**On the surface energy and density of states near the Fermi level of films that contain niobium**

For 9 films that contain niobium, surface energy and density of states near the Fermi level were calculated with PBE in FLEUR and are tabulated below.

```
crystal       crystal structure    film  surface energy (J/m²)  DOS within 0.2 eV of the Fermi level (states/eV per atom)
Nb3W(110)                 Fm-3m   9.2 Å                   2.33                                                      1.072
TiNb(100)                  Cmmm   4.9 Å                   1.88                                                      1.531
NbIr3(111)           Cu3Au type   9.1 Å                   2.56                                                      0.820
NbN(11-20)              WC type   8.9 Å                   2.86                                                      0.572
NbW(010)                   Cmme   9.2 Å                   2.67                                                      0.929
NbW4(0001)                 R-3m   4.6 Å                   3.27                                                      1.132
Nb3Mo4(110)                C2/m   9.2 Å                   3.01                                                      1.028
NbMo2(0001)           CdI2 type  14.0 Å                   3.09                                                      0.815
TiNbSi2(100)               Immm   7.1 Å                   1.89                                                      0.663
```

With 3.27 J/m², NbW4(0001) tops the table in surface energy. At the bottom is TiNb(100), with 1.88 J/m². The surface energy and the density of states near the Fermi level show no clear relation in this table. The surface energy of TiNb(100) (1.88 J/m²) is close to that of TiNbSi2(100) (1.89 J/m²), while the densities of states near the Fermi level differ clearly (1.531 states/eV per atom and 0.663 states/eV per atom).